**Table of Fermi velocities for crystals that contain nickel**

For 12 crystals that contain nickel, the Fermi velocities were calculated with SCAN using VASP, and the results are collected below. All calculations used structures relaxed beforehand with PBEsol. Unlike the calculated columns, the mean atomic mass comes from the formula.

<table>
<tr><th>crystal</th><th>structure</th><th>mean atomic mass (u)</th><th>mean Fermi velocity (×10⁵ m/s)</th></tr>
<tr><td>FeNiPt</td><td>P3m1</td><td>103</td><td>4.431</td></tr>
<tr><td>VNiPt</td><td>Imm2</td><td>102</td><td>3.835</td></tr>
<tr><td>Ni2AuGe</td><td>Heusler</td><td>97</td><td>6.409</td></tr>
<tr><td>FeCoNiPt</td><td>Pmmm</td><td>92</td><td>5.007</td></tr>
<tr><td>NiMo3</td><td>P2/m</td><td>87</td><td>3.687</td></tr>
<tr><td>NiMo2</td><td>fluorite</td><td>84</td><td>3.556</td></tr>
<tr><td>Fe2NiRu</td><td>P4/mmm</td><td>68</td><td>2.082</td></tr>
<tr><td>FeNi</td><td>P4/mmm</td><td>57</td><td>5.206</td></tr>
<tr><td>MnFeNi</td><td>P3m1</td><td>56</td><td>2.920</td></tr>
<tr><td>Ni2SiGe</td><td>Pmm2</td><td>55</td><td>6.188</td></tr>
<tr><td>NiSi2</td><td>fluorite</td><td>38</td><td>6.788</td></tr>
<tr><td>CoNiO2</td><td>R-3m</td><td>37</td><td>4.557</td></tr>
</table>

Within these crystals, the Fermi velocity gives little guide to the mean atomic mass.